# Calculated density, formation energy and volume per atom of crystals that contain arsenic

Using VASP 6.6.1 with PBEsol, the density, formation energy and volume per atom were calculated for 13 crystals that contain arsenic, and the table below gives the values. No calculation is needed for the mean atomic mass, which is given by the formula.

```
crystal,density (g/cm³),formation energy (eV/atom),volume per atom (Å³),mean atomic mass (u)
Mg2Hg2GePb3As8 (C2),6.41,0.01,28.2,109
In6SbAs4P (P3m1),5.49,-0.16,28.8,95
GaIn3SbAs3 (Pmm2),5.60,-0.16,28.2,95
ScTaGa2As2 (F222),8.59,-0.46,16.6,86
In2CdSnAs2P2 (Fmm2),5.24,-0.14,26.6,84
BaZn2As2 (I4/mmm),6.25,-0.66,22.2,84
Al3GaIn2SbAs5 (Cm),4.75,-0.27,25.5,73
AlGa5As6 (P3m1),5.03,-0.32,22.7,69
AlGa7As6P2 (Cm),4.83,-0.34,22.0,64
Al5InAs6 (Pmm2),4.08,-0.39,23.7,58
Al2In2AsP3 (R3m),3.99,-0.34,23.5,56
Ni6AsP2 (P-6),8.05,-0.49,11.2,54
AlB4As2P3 (R3m),3.72,-0.15,14.0,31
```

Of all the entries, In6SbAs4P reaches the largest volume per atom and Ni6AsP2 the smallest volume per atom, at 28.8 Å³ and 11.2 Å³ respectively. In most cases, a crystal with a higher mean atomic mass also has a larger volume per atom. Compared with Al5InAs6, ScTaGa2As2 has the higher mean atomic mass (86 u against 58 u). Even so, its volume per atom is smaller: 16.6 Å³ against 23.7 Å³. A mean volume per atom of 26.1 Å³ is found for the 6 crystals that contain indium, compared with 19.6 Å³ for the others.